Maximum atomic spin moments of crystals that contain cobalt

The table lists the maximum atomic spin moments of 14 crystals that contain cobalt, calculated with r2SCAN in GPAW. Structural relaxation had been carried out beforehand with PBE. The column of mean atomic mass is derived from the formula of each crystal rather than calculated.

| crystal | structure | max. spin moment of an atom (μB) | mean atomic mass (u) |
|---|---|---|---|
| La2AlCoO6 | P4/mmm | 1.8 | 46.0 |
| Fe2Co2N | P4/mmm | 2.8 | 48.7 |
| Ti3Co3SiGe2 | P-6 | 0.7 | 54.9 |
| Mn2CoNi | Pmmm | 3.3 | 56.9 |
| CoNiPBr | P3m1 | 2.0 | 57.1 |
| TiCoGe | P-62m | 0.7 | 59.8 |
| CoCu | P4/mmm | 2.0 | 61.2 |
| FeCo2Ge | Heusler | 3.1 | 61.6 |
| Fe2CoAg | Pmmm | 3.0 | 69.6 |
| Hf2CoNi3Si4 | C222 | 1.0 | 70.4 |
| CoNiRu | I4mm | 2.0 | 72.9 |
| Co7W | Pmm2 | 2.0 | 74.5 |
| LaCoNiGe2 | P4/nmm | 1.0 | 80.4 |
| Ce2AlCo2As | P4mm | 1.1 | 83.3 |

A clear trend of the mean atomic mass with the maximum atomic spin moment is not found for these crystals. Of the crystals in the table, 3 contain iron. Their mean maximum atomic spin moment is 3.0 μB, while that of the others is 1.6 μB.